This table collects calculated lattice parameter a, formation energy and density of states near the Fermi level for 7 crystals with the rock-salt structure, obtained with vdW-DF-C09 in SIESTA. The mean atomic mass column is derived from the formula, not from the calculations.

\begin{tabular}{lrrrr}
\hline
crystal & a (Å) & mean atomic mass (u) & formation energy (eV/atom) & DOS within 0.2 eV of the Fermi level (states/eV per atom) \\
\hline
SnAs & 5.78 & 96.82 & -0.13 & 0.317 \\
SnP & 5.57 & 74.84 & -0.09 & 0.311 \\
TiSi & 5.06 & 37.98 & -0.48 & 0.294 \\
GaSe & 5.50 & 74.35 & -0.46 & 0.429 \\
BiSe & 6.14 & 143.98 & -0.20 & 0.744 \\
SnSb & 6.14 & 120.23 & -0.05 & 0.440 \\
TiC & 4.31 & 29.94 & -1.03 & 0.148 \\
\hline
\end{tabular}

As a tendency, the mean atomic mass increases with the lattice parameter a.